Values of maximum atomic spin moment and density of states near the Fermi level in films that contain iron

For 16 films that contain iron I have put together the maximum atomic spin moment and density of states near the Fermi level below. None of these numbers are measured. They come from WC calculations run in FLEUR. For the crystal structures, a relaxation with another method, PBEsol, was done first.

```
crystal         crystal structure                     film  max. spin moment of an atom (μB)  DOS within 0.2 eV of the Fermi level (states/eV per atom)
MgFeNiO3(001)                   –  13 Å, Ni at the surface                               3.6                                                        0.5
Fe2O3(10-11)                 R-3c                    7.8 Å                               2.4                                                        0.6
Fe3Sn(0001)                     –   8 Å, Sn at the surface                               2.4                                                        0.7
Al3Fe2(001)                I4/mmm                   21.4 Å                               0.0                                                        0.9
FePt(110)                  P4/mmm                    9.5 Å                               3.1                                                        0.9
FeRh(110)               CsCl type                   12.6 Å                               3.2                                                        0.9
FeNi(110)                  P4/mmm                    3.5 Å                               2.8                                                        1.0
FeCo2Ru(110)                    –   8 Å, Ru at the surface                               2.8                                                        1.0
FeCo2(001)                      –   8 Å, Fe at the surface                               2.7                                                        1.0
CrFe2(10-10)                    –  10 Å, Fe at the surface                               2.3                                                        1.1
FeNi3(111)             Cu3Au type                    4.0 Å                               2.8                                                        1.1
FeCo4Ru(001)                    –   8 Å, Ru at the surface                               2.2                                                        1.2
Fe2CoNi(100)                 Pmma                    5.3 Å                               2.9                                                        1.2
Fe4Co(001)                 I4/mmm                    7.0 Å                               2.9                                                        1.2
Fe3Pt(111)             Cu3Au type                    8.5 Å                               2.8                                                        1.2
Fe2Co4Rh3(001)                  –  12 Å, Fe at the surface                               2.9                                                        1.6
```

MgFeNiO3(001) has the largest maximum atomic spin moment in the table, at 3.6 μB. The smallest maximum atomic spin moment belongs to Al3Fe2(001), at 0.0 μB. In this table the maximum atomic spin moment and the density of states near the Fermi level show no clear relation to each other.